### Calculated effective hole mass and minimum direct gap of crystals of space group C222_1

For this exercise we computed the effective hole mass and minimum direct gap of 6 crystals of space group C222_1 with PBEsol, using GPAW, and collected the results in the following table. Keep in mind that the mean atomic mass needs no calculation at all: the formula alone determines it.

| crystal | hole mass (mₑ) | mean atomic mass (u) | minimum direct gap (eV) |
|---|---|---|---|
| NaLiGa2Se4 | 0.6 | 61 | 1.9 |
| Y3TaO7 | 1.8 | 51 | 3.8 |
| Sc3TaO7 | 1.9 | 39 | 3.5 |
| Na2ZnPbO4 | 1.0 | 48 | 0.9 |
| Na2ZnSnO4 | 1.3 | 37 | 1.7 |
| SiCO4 | 1.9 | 17 | 6.4 |

There is a general tendency in the table for the minimum direct gap to increase as the effective hole mass increases. Not every pair follows the trend. Compare Sc3TaO7 and Y3TaO7: the effective hole mass is 1.9 mₑ for Sc3TaO7 and 1.8 mₑ for Y3TaO7, while the minimum direct gap is 3.5 eV and 3.8 eV, so here the minimum direct gap is smaller for the crystal whose effective hole mass is larger. A mean minimum direct gap of 1.5 eV is found for the 3 crystals that contain sodium, against 4.6 eV for all the others.